Films that contain cobalt, with density of states near the Fermi level and surface energy

Each of the 9 films that contain cobalt in this table has its density of states near the Fermi level and surface energy given, calculated with PBE in VASP 6.6.1.

```
crystal           crystal structure    film  DOS within 0.2 eV of the Fermi level (states/eV per atom)  surface energy (J/m²)
Co2RhRu(110)                 P4/mmm   5.6 Å                                                      2.115                  2.591
Co2Pt3Rh(101)                P4/mmm   5.3 Å                                                      1.449                  1.843
TiVCo2Si2(010)               P2_1/m   5.5 Å                                                      1.325                  2.718
Co3NiCu(010)                   Imm2   5.3 Å                                                      1.260                  2.207
Co2Rh(11-20)              CdI2 type   5.2 Å                                                      1.174                  2.201
Fe2Co2Ni(001)                  C2/m  16.4 Å                                                      1.049                  2.548
In4CoAu(11-20)                 R-3m   9.1 Å                                                      0.696                  0.718
BaMnCoAs2(100)                I-4m2   6.0 Å                                                      0.640                  0.934
Al6CoNi3Ru2(010)               Cmmm  18.7 Å                                                      0.429                  1.790
```

The surface energy ranges from 0.718 J/m² for In4CoAu(11-20) up to 2.718 J/m² for TiVCo2Si2(010). Crystals with a higher density of states near the Fermi level mostly have a higher surface energy too. Compare Co2Pt3Rh(101) and Fe2Co2Ni(001). The density of states near the Fermi level of Co2Pt3Rh(101) is higher, 1.449 states/eV per atom against 1.049 states/eV per atom, but its surface energy is lower: 1.843 J/m² against 2.548 J/m².